### The degree of spin polarisation near the Fermi level, density of states near the Fermi level and maximum atomic spin moment of crystals that contain manganese

This table collects 8 crystals that contain manganese together with their degree of spin polarisation near the Fermi level, density of states near the Fermi level and maximum atomic spin moment. The values come from calculations with vdW-DF-C09, run in SIESTA. Before these calculations, the crystal structures had been relaxed with a different method, PBEsol.

\begin{tabular}{lrrr}
\hline
crystal & degree of spin polarisation (\%) & DOS within 0.2 eV of the Fermi level (states/eV per atom) & max. spin moment of an atom (μB) \\
\hline
BaMn2P2 (I4/mmm) & 41.06 & 0.661 & 1.38 \\
MnB (Pnma) & 28.63 & 0.658 & 1.65 \\
MnFeMo2 (P4/mmm) & 18.76 & 1.177 & 1.86 \\
YMnCo (Imma) & 9.15 & 1.038 & 2.08 \\
Mn3Ni3Sn2 (Amm2) & 6.94 & 0.900 & 2.19 \\
MnCo2Ni5 (Cmmm) & 32.41 & 1.233 & 2.64 \\
Mn2Ni3Pt3 (P4mm) & 17.15 & 1.022 & 3.54 \\
MnO (rock salt) & 27.79 & 0.533 & 4.17 \\
\hline
\end{tabular}

Of all the crystals in the table, MnCo2Ni5 has the highest density of states near the Fermi level, 1.233 states/eV per atom, and MnO has the lowest, 0.533 states/eV per atom. If you compare the degree of spin polarisation near the Fermi level with the density of states near the Fermi level, no clear pattern shows up in this table.